# Crystals that contain tellurium: densities of states near the Fermi level

Below you will find 6 crystals that contain tellurium. Their densities of states near the Fermi level were computed with AM05 in VASP. The crystal structures had been relaxed with LDA before these calculations. The mean atomic mass column is not computed by the method. It is fixed by the formula of each crystal.

| crystal | DOS within 0.2 eV of the Fermi level (states/eV per atom) | mean atomic mass (u) |
|---|---|---|
| AlBiTeO2 (I4mm) | 0.088 | 79 |
| Zn2TeSe (R-3m) | 0.303 | 84 |
| GaBiTeO2 (I4mm) | 0.189 | 88 |
| InBiTeO2 (I4mm) | 0.180 | 97 |
| Ba2Ge2Te3Se3 (Cm) | 0.347 | 104 |
| Ge2Pb2Te3Se3 (Cm) | 0.481 | 118 |

The highest density of states near the Fermi level in the table belongs to Ge2Pb2Te3Se3 (0.481 states/eV per atom). The lowest density of states near the Fermi level belongs to AlBiTeO2 (0.088 states/eV per atom). Crystals with a higher mean atomic mass tend to have a higher density of states near the Fermi level as well, though not in every case.

Not every pair follows this. For InBiTeO2 the mean atomic mass is 97 u and the density of states near the Fermi level is 0.180 states/eV per atom. For Zn2TeSe they are 84 u and 0.303 states/eV per atom. So the higher mean atomic mass here comes with the lower density of states near the Fermi level. The 3 crystals that contain selenium have a mean density of states near the Fermi level of 0.377 states/eV per atom. For the others the mean is 0.152 states/eV per atom.